# Calculated formation energy, mean nearest-neighbour distance, density of states near the Fermi level and density of crystals of space group C2

Listed are 12 crystals of space group C2 with their formation energy, mean nearest-neighbour distance, density of states near the Fermi level and density, each calculated with HSE06 in the unnamed plane-wave code.

<table>
<tr><th>crystal</th><th>formation energy (eV/atom)</th><th>mean nearest-neighbour distance (Å)</th><th>DOS within 0.2 eV of the Fermi level (states/eV per atom)</th><th>density (g/cm³)</th></tr>
<tr><td>Pd5PtC2</td><td>0.087</td><td>2.040</td><td>0.29</td><td>11.90</td></tr>
<tr><td>AuPd5C2</td><td>0.197</td><td>2.051</td><td>0.24</td><td>11.63</td></tr>
<tr><td>Cu4AuSn</td><td>-0.052</td><td>2.642</td><td>0.21</td><td>10.81</td></tr>
<tr><td>CoPd5C2</td><td>0.221</td><td>1.948</td><td>0.33</td><td>10.32</td></tr>
<tr><td>NiPd5C2</td><td>0.103</td><td>1.972</td><td>0.29</td><td>10.20</td></tr>
<tr><td>Cu4PdSn</td><td>-0.186</td><td>2.671</td><td>0.20</td><td>9.43</td></tr>
<tr><td>Cu4AgSn</td><td>0.015</td><td>2.631</td><td>0.22</td><td>9.10</td></tr>
<tr><td>NiCu4Sn</td><td>-0.021</td><td>2.576</td><td>0.25</td><td>9.04</td></tr>
<tr><td>TiTaSi3Ge</td><td>-0.495</td><td>2.546</td><td>0.19</td><td>7.34</td></tr>
<tr><td>HfTiSi3Ge</td><td>-0.483</td><td>2.598</td><td>0.28</td><td>6.88</td></tr>
<tr><td>TiNbSi3Ge</td><td>-0.546</td><td>2.548</td><td>0.19</td><td>5.65</td></tr>
<tr><td>ZrTiSi3Ge</td><td>-0.518</td><td>2.608</td><td>0.28</td><td>5.25</td></tr>
</table>

Where the formation energy is higher, the density is mostly higher too. The tendency does not hold for CoPd5C2 and Pd5PtC2: the formation energy of CoPd5C2 is higher (0.221 eV/atom against 0.087 eV/atom), but its density, 10.32 g/cm³, is lower than that of Pd5PtC2, 11.90 g/cm³. Of the crystals listed, CoPd5C2 has the highest formation energy, at 0.221 eV/atom, and TiNbSi3Ge the lowest formation energy, at -0.546 eV/atom.